# Defect formation energy, density of states near the Fermi level and maximum atomic spin moment for a set of point defects in crystals that contain carbon

For 6 point defects in crystals that contain carbon, the defect formation energy, density of states near the Fermi level and maximum atomic spin moment were calculated with PBE using VASP, and the results are collected in the table below.

| crystal | crystal structure | defect | defect formation energy (eV) | DOS within 0.4 eV of the Fermi level (states/eV per atom) | max. spin moment of an atom (μB) |
|---|---|---|---|---|---|
| V2Si3C5 | P3m1 | C-on-Si antisite (site 2 of 3), cell of 40 atoms | 3.66 | 0.386 | 0.3 |
| Ti4Cr2CN | P-3m1 | C vacancy, cell of 31 atoms | 1.79 | 0.856 | 2.2 |
| Fe8CN | Fm-3m | C-on-N antisite, cell of 40 atoms | 0.65 | 1.081 | 3.0 |
| CrMoCN | Pmm2 | Mo-on-Cr antisite, cell of 32 atoms | −0.05 | 0.437 | 0.2 |
| NbCrC2 | R-3m | C vacancy, cell of 27 atoms | −0.61 | 0.572 | 1.8 |
| Ca3VAs2C | P-6m2 | As-on-C antisite, cell of 28 atoms | −2.31 | 0.653 | 1.7 |

Of the crystals in the table, the C-on-N antisite in Fe8CN has the largest maximum atomic spin moment (3.0 μB) and the Mo-on-Cr antisite in CrMoCN the smallest (0.2 μB). The maximum atomic spin moment and the density of states near the Fermi level tend to increase together: crystals with a larger maximum atomic spin moment mostly show a higher density of states near the Fermi level. The C-on-Si antisite in V2Si3C5 departs from this tendency: its maximum atomic spin moment is larger than that of the Mo-on-Cr antisite in CrMoCN (0.3 μB against 0.2 μB), yet its density of states near the Fermi level is lower (0.386 states/eV per atom against 0.437 states/eV per atom).